### Crystals of space group P3m1: density of states near the Fermi level, volume per atom and formation energy

We begin with a table of 11 crystals of space group P3m1 and their density of states near the Fermi level, volume per atom and formation energy. The values come from calculations with r2SCAN, carried out in VASP. The mean atomic mass follows from the formula alone, so it is not among the calculated results.

| crystal | DOS within 0.2 eV of the Fermi level (states/eV per atom) | mean atomic mass (u) | volume per atom (Å³) | formation energy (eV/atom) |
|---|---|---|---|---|
| Zn2CuO3 | 0.49 | 40 | 11.67 | −1.26 |
| NbVCN | 0.51 | 42 | 9.86 | −0.88 |
| ZrCr2MoN4 | 0.36 | 43 | 10.19 | −0.80 |
| NbVSi | 0.52 | 57 | 16.01 | 0.03 |
| Zr3Nb3C4 | 0.61 | 60 | 14.56 | −0.65 |
| Ni3Pt2Si3Ge2 | 0.43 | 80 | 15.19 | −0.08 |
| Ga5GeSn2 | 0.40 | 82 | 24.01 | 0.14 |
| Ta4GeSnC4 | 0.26 | 96 | 15.89 | 0.08 |
| Ga5GePb2 | 0.40 | 104 | 25.05 | 0.11 |
| InAuPd2Sn | 0.38 | 129 | 19.41 | −0.41 |
| La2MgAu2Sn | 0.71 | 136 | 26.62 | −0.76 |

Of all the crystals listed, La2MgAu2Sn has the largest volume per atom, at 26.62 Å³. The smallest volume per atom belongs to NbVCN, at 9.86 Å³. There is a tendency in the table for the mean atomic mass to be higher where the volume per atom is larger. NbVSi and Ni3Pt2Si3Ge2 are one example that goes against this tendency. NbVSi has the larger volume per atom (16.01 Å³ against 15.19 Å³), but its mean atomic mass is lower: 57 u against 80 u. A similar volume per atom does not mean a similar mean atomic mass. NbVSi (16.01 Å³) and Ta4GeSnC4 (15.89 Å³) show this, with mean atomic masses of 57 u and 96 u. If we take the 4 crystals that contain tin, their mean volume per atom is 21.48 Å³. For the remaining crystals it is 14.65 Å³.